Computed band gap and density for crystals of space group P1

The following table contains the band gap and density of 9 crystals of space group P1. These values were obtained by calculation with PBEsol, run in VASP. The mean atomic mass did not come from the calculations. It was obtained directly from the formula of each crystal.

| crystal | mean atomic mass (u) | band gap (eV) | density (g/cm³) |
|---|---|---|---|
| ZrHfSiO6 | 44 | 4.73 | 3.6 |
| SiGeSnO6 | 35 | 2.94 | 4.0 |
| Rb8SiGeO8 | 51 | 2.53 | 4.1 |
| Ga5InAs2P4 | 61 | 0.90 | 4.7 |
| CuAsN2 | 42 | 0.00 | 6.0 |
| La8Se7SO4 | 88 | 2.04 | 6.2 |
| Zr7HfO16 | 45 | 3.57 | 6.4 |
| HfV3Se8 | 80 | 0.00 | 6.7 |
| Pt8SeS7 | 117 | 0.19 | 11.3 |

Of the crystals in the table, Pt8SeS7 had the highest density, at 11.3 g/cm³, and ZrHfSiO6 the lowest, at 3.6 g/cm³. On the whole, where the density was higher, the mean atomic mass was higher too.

One exception was CuAsN2, whose density of 6.0 g/cm³ was higher than the 4.1 g/cm³ of Rb8SiGeO8, while its mean atomic mass, 42 u, was lower than that of Rb8SiGeO8, 51 u. Although the atoms of Rb8SiGeO8 were heavier on average, Rb8SiGeO8 was less dense than CuAsN2. This was because each atom occupied more volume, 20.358 Å³ compared with 11.597 Å³. Averaged over the 3 crystals that contain selenium, the density was 8.1 g/cm³, and over the remaining ones 4.8 g/cm³. It is known that PBEsol tends to give band gaps below the measured values.